### Computed elastic constant C44 and bulk modulus of crystals of space group P-6m2

Here we list elastic constant C44 and bulk modulus for 14 crystals of space group P-6m2. The calculations used PET-OMat-S and were run in UPET.

| crystal | C44 (GPa) | bulk modulus (GPa) |
|---|---|---|
| Na6GeTe | 5.9 | 16.3 |
| CaLiGa | 15.5 | 26.4 |
| Sr2Zn5Cd5 | 20.2 | 42.6 |
| Co3Ni2Cu3 | 27.1 | 150.5 |
| Al6CuRu | 32.6 | 112.5 |
| VBC | 35.8 | 274.5 |
| Cu6PtIr | 42.5 | 175.2 |
| Co2AgPd | 44.1 | 142.8 |
| Mn6GaSn | 51.4 | 79.7 |
| Mn2SiSn | 64.6 | 132.1 |
| CoRhRu2 | 107.3 | 251.9 |
| NiRu3 | 113.8 | 262.7 |
| TaCr5N6 | 135.1 | 349.4 |
| W2MoC3 | 237.1 | 366.0 |

W2MoC3 has the highest elastic constant C44 in the table, 237.1 GPa. Na6GeTe has the lowest elastic constant C44, 5.9 GPa. The table shows a trend. Where the elastic constant C44 is higher, the bulk modulus is mostly higher. Mn6GaSn is an exception. Its elastic constant C44 is higher than that of Co3Ni2Cu3 (51.4 GPa against 27.1 GPa). Yet its bulk modulus is lower: 79.7 GPa against 150.5 GPa.